Using PBE in FLEUR MaX-R8.1, we calculated the Fermi velocity and density of states near the Fermi level of 14 crystals that contain copper, which the table below summarizes. All structures used here were relaxed beforehand with PBEsol. The mean atomic mass follows from the formula alone and does not depend on the calculations.

```
crystal,structure,mean Fermi velocity (×10⁵ m/s),mean atomic mass (u),DOS within 0.2 eV of the Fermi level (states/eV per atom)
Cu3Sn,Fm-3m,12.419,77.34,0.21
GaCu2Ag,F-43m,12.054,76.17,0.27
LiAl2Cu,P-3m1,9.261,31.11,0.28
LiCu,CsCl type,8.046,35.24,0.31
Ga2Cu,antifluorite,12.398,67.66,0.31
Al2NiCu,P2/m,6.705,44.05,0.36
InCuPb2,P4/mmm,9.766,148.19,0.41
CuPt,R-3m,7.552,129.31,0.42
Al2CuPd,P-3m1,8.414,55.98,0.44
CoCuSn2,P-3m1,5.483,89.97,0.63
ScCu,CsCl type,4.967,54.25,0.66
Cu3Ir,C2/m,3.773,95.71,0.68
TiCu,Pmma,2.650,55.71,1.16
CoNiCuRu,I-4m2,2.084,70.56,1.38
```

Crystals with a higher density of states near the Fermi level tend to have a lower Fermi velocity. Compared with Al2NiCu, Al2CuPd has a higher density of states near the Fermi level (0.44 states/eV per atom against 0.36 states/eV per atom) but a higher Fermi velocity (8.414 ×10⁵ m/s against 6.705 ×10⁵ m/s), contrary to the trend. A second exception is found for InCuPb2 and LiCu. InCuPb2 has the higher density of states near the Fermi level of the two (0.41 states/eV per atom against 0.31 states/eV per atom), yet its Fermi velocity is higher than that of LiCu (9.766 ×10⁵ m/s against 8.046 ×10⁵ m/s). Cu3Sn has the highest Fermi velocity in the table, and CoNiCuRu has the lowest Fermi velocity.